**Table of density of states near the Fermi level, mean nearest-neighbour distance and formation energy for crystals of space group R32 that contain antimony**

Below are calculated density of states near the Fermi level, mean nearest-neighbour distance and formation energy for 9 crystals of space group R32 that contain antimony. Method: PBEsol, program: VASP 6.6.1.

```
crystal      DOS within 0.2 eV of the Fermi level (states/eV per atom)  mean nearest-neighbour distance (Å)  formation energy (eV/atom)
Zn5Sb                                                            0.261                               2.6070                      0.1217
Hg5Sb                                                            0.397                               3.1585                      0.0882
Hf3W3Sb2                                                         0.438                               2.7042                     -0.0174
Zr3W3Sb2                                                         0.470                               2.7198                     -0.0578
Ti3W3Sb2                                                         0.473                               2.6058                     -0.1770
SnSb5                                                            0.553                               3.1817                      0.1620
LaFe2SbO6                                                        0.563                               2.0174                     -1.8277
LaRu2SbO6                                                        0.572                               2.0800                     -1.5799
Ba2SrPt3Sb3                                                      0.573                               2.9057                     -0.9235
```

There is a rough trend. A larger mean nearest-neighbour distance usually comes with a higher formation energy. Ba2SrPt3Sb3 and Zn5Sb go against this. Ba2SrPt3Sb3 has the larger mean nearest-neighbour distance of the two (2.9057 Å against 2.6070 Å), yet its formation energy is lower: -0.9235 eV/atom against 0.1217 eV/atom. With only one element changing down its group, the mean nearest-neighbour distance goes up and down: Ti3W3Sb2 2.6058 Å, Zr3W3Sb2 2.7198 Å, Hf3W3Sb2 2.7042 Å. SnSb5 has the largest mean nearest-neighbour distance in the table at 3.1817 Å, and LaFe2SbO6 the smallest at 2.0174 Å.